**Calculated mean nearest-neighbour distance, density of states near the Fermi level and work function of films that contain hafnium**

This step of the workflow collects the mean nearest-neighbour distance, density of states near the Fermi level and work function of 7 films that contain hafnium, each calculated with r2SCAN using VASP.

| crystal | crystal structure | film | mean nearest-neighbour distance (Å) | DOS within 0.2 eV of the Fermi level (states/eV per atom) | work function (eV) |
|---|---|---|---|---|---|
| HfN(001) | rock salt | 9.0 Å | 2.186 | 0.44 | 2.15 |
| HfMoN2(11-20) | P-6m2 | 3.6 Å | 2.030 | 0.55 | 3.09 |
| Hf4CN3(010) | C2/m | 4.8 Å | 2.204 | 0.53 | 3.50 |
| HfTi3N2(010) | Amm2 | 13.9 Å | 2.082 | 0.61 | 3.61 |
| HfC(001) | – | 12 Å, Hf at the surface | 2.271 | 0.13 | 4.11 |
| HfTa2Ge6(001) | C222 | 13.7 Å | 2.667 | 0.52 | 4.27 |
| HfBe2(11-20) | P6/mmm | 11.3 Å | 2.327 | 0.82 | 4.35 |

Looking at the mean nearest-neighbour distance column, HfTa2Ge6(001) comes out on top with 2.667 Å and HfMoN2(11-20) at the bottom with 2.030 Å. As a general tendency, the work function and the mean nearest-neighbour distance rise together: crystals whose work function is larger usually have a larger mean nearest-neighbour distance. This does not hold for HfMoN2(11-20) and HfN(001). Although HfMoN2(11-20) has the larger work function of the two (3.09 eV against 2.15 eV), its mean nearest-neighbour distance is smaller, at 2.030 Å against 2.186 Å.